# Results for films with (101) faces that contain molybdenum: surface energy and mean nearest-neighbour distance

Each row gives surface energy and mean nearest-neighbour distance for one of 8 films with (101) faces that contain molybdenum. The values come from EAM calculations in LAMMPS.

| crystal | crystal structure | film | surface energy (J/m²) | mean nearest-neighbour distance (Å) |
|---|---|---|---|---|
| NiMo2(101) | I4/mcm | 9.2 Å | 2.2 | 2.4940 |
| CoMo2(101) | I4/mcm | 3.7 Å | 2.3 | 2.5362 |
| TiMo5(101) | P4/mmm | 6.0 Å | 2.3 | 2.7081 |
| TiTa4Mo5(101) | P4/mmm | 9.4 Å | 2.4 | 2.7443 |
| WMo8(101) | I4/mmm | 8.9 Å | 2.6 | 2.6928 |
| Ta3WMo2(101) | P4/mmm | 12.1 Å | 2.6 | 2.7530 |
| Ta5W4Mo(101) | P4/mmm | 12.6 Å | 2.7 | 2.7559 |
| W4Mo3(101) | I4/mmm | 9.3 Å | 2.9 | 2.7114 |

Of all crystals listed, W4Mo3(101) has the highest surface energy (2.9 J/m²) and NiMo2(101) the lowest (2.2 J/m²). A larger mean nearest-neighbour distance tends to go with a higher surface energy. This is a tendency, not a strict rule.

Ta3WMo2(101) and W4Mo3(101) go against this tendency. Ta3WMo2(101) has the larger mean nearest-neighbour distance of the two (2.7530 Å against 2.7114 Å). Yet its surface energy is lower: 2.6 J/m² against 2.9 J/m². Mean surface energy: 2.7 J/m² for the 4 crystals that contain tungsten, 2.3 J/m² for the rest.